The table below gives the formation energy and density of 7 crystals that contain selenium, all calculated with PBEsol in ABINIT 10.8.3.

```
crystal       structure  formation energy (eV/atom)  density (g/cm³)
Sc2ZnSe4         spinel                       −1.40            4.830
MgSc2Se4         spinel                       −1.57            4.182
MgCdSe2            R-3m                       −0.85            5.724
Zn2Pb2TeSe2S       P3m1                       −0.38            6.080
SrZrSeO2         P4/mmm                       −2.58            5.181
Mg4TeSe3          P-43m                       −1.10            3.439
ZnPbSeS            Pmm2                       −0.42            5.763
```

Crystals with a higher density tend to have a higher formation energy as well, although the relation is not strict. One exception is SrZrSeO2: its density of 5.181 g/cm³ is higher than the 3.439 g/cm³ of Mg4TeSe3, but its formation energy, −2.58 eV/atom, is lower than that of Mg4TeSe3, −1.10 eV/atom. Splitting the table gives a mean density of 4.448 g/cm³ for the 3 crystals that contain magnesium and of 5.463 g/cm³ for all others. At one end of the range stands Zn2Pb2TeSe2S, with a density of 6.080 g/cm³. At the other stands Mg4TeSe3, with 3.439 g/cm³.

Whether every one of these crystals can actually be made is not shown by such calculations. Some are known only on paper.